The table lists the net spin moments per atom of 18 crystals of space group R-3m that contain oxygen, calculated with r2SCAN in VASP 6.6.1. These calculations start from structures relaxed with PBEsol. The mean atomic mass requires no calculation, as the formula determines it.

| crystal | mean atomic mass (u) | net moment per atom (μB) |
|---|---|---|
| Gd2SeO | 102 | 0.00 |
| GdOF | 64 | 2.33 |
| KGdO2 | 57 | 1.75 |
| FeAgO2 | 49 | 0.63 |
| TiTaO4 | 49 | 0.17 |
| VMn3Ag2O8 | 40 | 0.86 |
| NaRuO2 | 39 | 0.25 |
| CoO | 37 | 0.00 |
| CoNiO2 | 37 | 0.25 |
| Na2TaMn3O8 | 37 | 0.86 |
| Fe7O8 | 35 | 0.30 |
| Li4TaCo3O8 | 32 | 0.62 |
| Li2Ni3SbO8 | 31 | 0.21 |
| Li3Ni3TeO8 | 30 | 0.33 |
| MgNiO2 | 29 | 0.49 |
| VOF | 29 | 0.67 |
| CaV4O8 | 29 | 0.46 |
| Li2MgMn3O8 | 24 | 0.64 |

Knowing the mean atomic mass of a crystal in this table says little about its net spin moment per atom. A mean net spin moment per atom of 1.36 μB is found for the 3 crystals that contain gadolinium, against 0.45 μB for all others.